# Values of minimum direct gap and effective electron mass for crystals that contain zinc

The minimum direct gap and effective electron mass shown here for 9 crystals that contain zinc come from MS2 calculations run in GPAW 26.7.0. The structures used here come from an earlier relaxation with PBEsol.

```
crystal            minimum direct gap (eV)  electron mass (mₑ)
MgZnTe2 (P-4m2)                        2.0                0.16
ZnIn4CdO8 (F-43m)                      1.3                0.18
Zn5HgS6 (P3m1)                         1.3                0.19
ZnGa4CdO8 (F-43m)                      2.1                0.21
MgZn2S3 (I-4m2)                        3.0                0.22
MgZn2O3 (I-4m2)                        1.5                0.22
ZnTeO4 (F-43m)                         2.1                0.28
ZnAl4CdO8 (F-43m)                      3.4                0.32
ZnBeS2 (P3m1)                          3.7                0.47
```

ZnBeS2 comes out on top for effective electron mass with 0.47 mₑ, while MgZnTe2 sits at the bottom with 0.16 mₑ. In most cases, the crystals with a larger effective electron mass also show a larger minimum direct gap. Zn5HgS6 and MgZnTe2 go against the trend. With 0.19 mₑ against 0.16 mₑ, Zn5HgS6 has the larger effective electron mass, yet its minimum direct gap of 1.3 eV is smaller than the 2.0 eV of MgZnTe2. Some of these crystals exist only on paper, and calculations of this kind can't say whether all of them can be made.